# Minimum optical phonon frequency, maximum zone-centre phonon frequency without LO shift and density calculated for crystals that contain tin

The values in the table were obtained from SevenNet-0 calculations in SevenNet and cover the minimum optical phonon frequency, maximum zone-centre phonon frequency without LO shift and density of 18 crystals that contain tin.

| crystal | structure | min. optical phonon at Γ (cm⁻¹) | max. phonon at Γ, no LO shift (cm⁻¹) | density (g/cm³) |
|---|---|---|---|---|
| CaLi4CdSn2 | R-3m | −32 | 313.33 | 4.2 |
| Zr2SiSnO8 | I-4m2 | 67 | 900.77 | 5.1 |
| SrAl2SnO6 | I-42m | −205 | 724.87 | 5.5 |
| SiGe2SnO8 | P3 | −84 | 1091.17 | 3.0 |
| LiLaSnP2 | Pmmm | −74 | 348.05 | 5.0 |
| Ca2ZrSnO6 | P4/mmm | −153 | 795.65 | 4.6 |
| Ge9Sn | R3m | 23 | 204.42 | 5.1 |
| Zr3SnPb2O9 | P-3m1 | −163 | 807.49 | 7.0 |
| Zr10Al3Sn3 | P-62m | 51 | 267.04 | 6.3 |
| ZrSnPb2O6 | P4mm | −58 | 727.41 | 8.1 |
| CuPd2Sn | Heusler | 77 | 132.90 | 10.4 |
| SrCaZrSnO6 | P4mm | −84 | 746.63 | 5.0 |
| Ba4CdHgSn2 | R-3m | 26 | 61.76 | 5.9 |
| SiGeSn2O8 | C2/m | 117 | 788.51 | 6.0 |
| SrZnSn2O6 | P4/mmm | −238 | 775.33 | 6.0 |
| Mg2SnSe3 | P-3m1 | 37 | 273.41 | 4.8 |
| ScTaSn2O6 | P4/mmm | −222 | 738.90 | 6.8 |
| Ca3SnSe | Pm-3m | 18 | 336.84 | 3.3 |

The density ranged from 3.0 g/cm³ for SiGe2SnO8 to 10.4 g/cm³ for CuPd2Sn, so these two crystals had the lowest and the highest density in the set. Within this set, knowing the density of a crystal said little about its maximum zone-centre phonon frequency without LO shift. Splitting the table gave a mean density of 4.3 g/cm³ for the 4 crystals that contain calcium and of 6.1 g/cm³ for the rest.

Where the table showed a negative phonon frequency, this represented an imaginary mode, and the structure in question was recorded as not stable in this form.